In what follows, 10 crystals that contain scandium are compared by their band gap, effective hole mass and density, all calculated with PBEsol in VASP 6.6.1.

| crystal | structure | band gap (eV) | hole mass (mₑ) | density (g/cm³) |
|---|---|---|---|---|
| LuScInN3 | Imm2 | 1.0 | 0.599 | 8.50 |
| Sc6GaInN8 | C2 | 0.8 | 0.524 | 5.25 |
| LuSc3N4 | P-43m | 2.2 | 1.622 | 5.14 |
| ScGaO3 | R3m | 2.1 | 0.647 | 4.67 |
| ScCuSe2 | R-3m | 0.7 | 0.343 | 4.54 |
| Sc5Al3N8 | C2/m | 0.4 | 0.423 | 4.27 |
| ScBN2 | Pna2_1 | 1.8 | 1.622 | 3.85 |
| ScAl3B2N6 | P1 | 2.6 | 0.767 | 3.50 |
| ScAl3Ga4P8 | Fmm2 | 1.5 | 0.463 | 3.24 |
| ScNbS4 | I-4 | 1.7 | 1.966 | 2.76 |

Of the crystals listed, ScAl3B2N6 has the largest band gap, 2.6 eV, and Sc5Al3N8 the smallest, 0.4 eV. In general, a larger effective hole mass goes together with a larger band gap, though not in every case. One exception is ScNbS4: its effective hole mass is larger than that of ScAl3B2N6 (1.966 mₑ against 0.767 mₑ), yet its band gap, 1.7 eV, is smaller than that of ScAl3B2N6, 2.6 eV.